Calculated volumes per atom for crystals of two elements

This table covers 11 crystals of two elements. Its columns hold the volumes per atom, which we obtain from HF calculations in VASP 6.6.1. The mean atomic mass does not come from the calculations. It follows from the formula.

| crystal | volume per atom (Å³) | mean atomic mass (u) |
|---|---|---|
| NaCl (rock salt) | 24.0 | 29.2 |
| SiC (zinc blende) | 10.3 | 20.0 |
| KBr (rock salt) | 40.5 | 59.5 |
| CdSe (rock salt) | 24.9 | 95.7 |
| CdO (rock salt) | 13.4 | 64.2 |
| CdS (rock salt) | 22.0 | 72.2 |
| SrO (rock salt) | 17.8 | 51.8 |
| BaS (rock salt) | 36.4 | 84.7 |
| GaP (P4/mmm) | 18.1 | 50.3 |
| InAs (Amm2) | 29.8 | 94.9 |
| BP (zinc blende) | 11.9 | 20.9 |

Crystals with a larger volume per atom mostly have a higher mean atomic mass as well. NaCl and CdO break the tendency. The volume per atom is larger for NaCl (24.0 Å³, against 13.4 Å³), while the mean atomic mass is lower for NaCl (29.2 u, against 64.2 u). The volume per atom is largest for KBr and smallest for SiC: 40.5 Å³ against 10.3 Å³. The series CdO 13.4 Å³, CdS 22.0 Å³, CdSe 24.9 Å³ changes one element down a group, and the volume per atom grows with each step.